## Table of distance to the site's neighbours and change in volume per atom: bismuth-doped crystals

Calculated values of distance to the site's neighbours and change in volume per atom are given below for 12 bismuth-doped crystals. All calculations used SevenNet-l3i5 and were run in SevenNet 0.13.0.

```
crystal      crystal structure                      defect  mean distance to neighbours (Å)  change in volume (%)
Si3Ge3N8                    Pm  Bi-doped, cell of 28 atoms                           2.1178                 3.179
SiSn6O8                  F-43m  Bi-doped, cell of 30 atoms                           2.1786                 0.204
SiC                zinc blende  Bi-doped, cell of 54 atoms                           2.1919                 2.648
NbC                  rock salt  Bi-doped, cell of 32 atoms                           2.3233                 2.139
ZrTiPb2O6                 Pmm2  Bi-doped, cell of 30 atoms                           2.3385                −0.594
Ta2Cd2O7                 Fd-3m  Bi-doped, cell of 44 atoms                           2.3773                 0.252
HfTi4N4                   I4/m  Bi-doped, cell of 36 atoms                           2.4986                 3.085
Si3Ge3SnC                   Cm  Bi-doped, cell of 32 atoms                           2.5970                 0.811
Si9Ge                      I-4  Bi-doped, cell of 40 atoms                           2.6561                 1.717
Mg6SeSO4                 P-3m1  Bi-doped, cell of 48 atoms                           2.7533                 3.164
Mg2Cd2Te3Se                R3m  Bi-doped, cell of 32 atoms                           2.8583                 0.684
Ge                       Pm-3m  Bi-doped, cell of 32 atoms                           2.9140                 3.370
```

The distance to the site's neighbours ranges from 2.1178 Å for Bi-doped Si3Ge3N8 to 2.9140 Å for Bi-doped Ge. In this table there is no clear relationship between change in volume per atom and distance to the site's neighbours. Bi-doped Si3Ge3N8 and Bi-doped Mg6SeSO4 are almost level on change in volume per atom, at 3.179 % and 3.164 %, yet the distance to the site's neighbours is 2.1178 Å for the one and 2.7533 Å for the other.